Using UPET with PET-OMat-S, we calculated the Young's modulus, mean nearest-neighbour distance, elastic constant C13 and elastic constant C33 of 14 crystals that contain carbon. The results are tabulated here.

| crystal | Young's modulus (GPa) | mean nearest-neighbour distance (Å) | C13 (GPa) | C33 (GPa) |
|---|---|---|---|---|
| VSnBC (P3m1) | 86 | 2.02 | 17 | 88 |
| Ti4ZnGeC2 (P-6m2) | 206 | 2.29 | 60 | 234 |
| HfSi3C4 (P3m1) | 165 | 1.93 | 73 | 412 |
| Ti3C2F (P-4m2) | 135 | 2.20 | 79 | 186 |
| Fe6RuOsC8 (R3) | 281 | 1.92 | 84 | 477 |
| Si3C (P-4m2) | 189 | 2.07 | 96 | 216 |
| Hf2TiC3 (I4/mmm) | 400 | 2.22 | 107 | 483 |
| Ti2AlW2C3 (P3m1) | 337 | 2.22 | 122 | 358 |
| ZrMoSiC (R3m) | 84 | 2.30 | 136 | 235 |
| Cr6AlSiC4 (P-6m2) | 294 | 2.07 | 137 | 364 |
| Ta4CN2 (I-4m2) | 464 | 2.19 | 149 | 597 |
| MoSiC2 (P-4m2) | 150 | 1.94 | 175 | 358 |
| ZrCr3CN3 (P3m1) | 377 | 2.06 | 181 | 659 |
| Hf3Nb3CN5 (P3m1) | 341 | 2.23 | 196 | 387 |

Where the Young's modulus is higher, the elastic constant C33 is usually higher too. Compared with HfSi3C4, Ti2AlW2C3 has a higher Young's modulus (337 GPa versus 165 GPa) and yet a lower elastic constant C33 (358 GPa versus 412 GPa). We find the lowest Young's modulus for ZrMoSiC, 84 GPa, and the highest for Ta4CN2, 464 GPa.